The table below gives the density, elastic constant C12 and shear modulus of 13 crystals of three elements, calculated with PET-OMAD-S in UPET 0.3.1.

| crystal | structure | density (g/cm³) | C12 (GPa) | shear modulus (GPa) |
|---|---|---|---|---|
| WMo5N6 | P-3m1 | 10.5 | 238.4 | 202 |
| Nb2AsC | P6_3/mmc | 8.1 | 108.0 | 117 |
| ScNiBi | half-Heusler | 8.9 | 51.4 | 58 |
| Ta3InC | Pm-3m | 14.1 | 138.2 | 57 |
| Zr4AlCd | P-6m2 | 6.8 | 92.3 | 39 |
| GaAlAs2 | I-42d | 4.5 | 48.8 | 37 |
| Ag6AsP | P4/mmm | 9.4 | 93.5 | 29 |
| SrCd2As2 | P-3m1 | 6.1 | 35.0 | 28 |
| SrCuGe3 | I4mm | 6.3 | 62.0 | 26 |
| LiSbS3 | R3c | 3.8 | 24.8 | 25 |
| AuSbTe2 | R3m | 9.0 | 46.1 | 18 |
| Li2CdPt | F-43m | 8.6 | 73.1 | 12 |
| Mg4PCl5 | P-62m | 2.1 | 39.6 | 11 |

Crystals with a higher shear modulus tend to have a higher elastic constant C12 as well. The trend does not hold for ScNiBi and Ag6AsP. Although ScNiBi has a higher shear modulus (58 GPa versus 29 GPa), its elastic constant C12 is lower, at 51.4 GPa compared with 93.5 GPa. The shear modulus is highest for WMo5N6 and lowest for Mg4PCl5, with values of 202 GPa and 11 GPa.